# Single layers: electron affinity and ionisation energy

For each of 10 single layers, the file records the electron affinity and ionisation energy as calculated with HSE06 using VASP. The crystal structures had been relaxed beforehand with PBEsol, not with the method used for these calculations.

```
crystal	electron affinity (eV)	ionisation energy (eV)
Sc2GeTe4	4.18	5.5
ZnH2O2	1.33	5.1
BiSbTe2Se	4.27	5.3
HfSnSe3S	6.20	6.4
GaIn5Se6	4.29	6.3
SnO2	5.17	9.6
Hf3SeS5	4.87	6.7
BiSbSe3	4.77	5.9
Sn3Se4S2	5.02	6.6
Bi3SbTe4Se2	4.52	5.7
```

At 9.6 eV, the ionisation energy of SnO2 is the highest in the table, whereas that of ZnH2O2, at 5.1 eV, is the lowest. As a rule, though not without exception, a higher ionisation energy is accompanied by a larger electron affinity in this set. One counter-example is Hf3SeS5, whose ionisation energy of 6.7 eV is higher than the 6.4 eV of HfSnSe3S. Even so, its electron affinity is smaller, at 4.87 eV compared with 6.20 eV. The mean ionisation energy is 7.5 eV for the 3 crystals that contain tin and 5.8 eV for those that do not.